The following table gives Fermi velocity and maximum atomic spin moment for each of 7 crystals of space group Pmmm, as calculated at the LAK level in VASP 6.6.1. Before these calculations, all structures were relaxed with PBE.

| crystal | mean Fermi velocity (×10⁵ m/s) | max. spin moment of an atom (μB) |
|---|---|---|
| CoNi2Pt | 3.587 | 2.053 |
| FeNi2Pt | 3.746 | 3.255 |
| MnFeNiPt | 5.097 | 3.855 |
| MnCoPd2 | 3.973 | 4.024 |
| CoAgW2 | 4.165 | 1.783 |
| MnNiPdPt | 5.147 | 3.995 |
| TiAlCoPt | 4.325 | 1.670 |

The maximum atomic spin moment does not follow the Fermi velocity in any evident way for this set of crystals. Among these crystals, MnNiPdPt has the highest Fermi velocity (5.147 ×10⁵ m/s), while CoNi2Pt has the lowest (3.587 ×10⁵ m/s).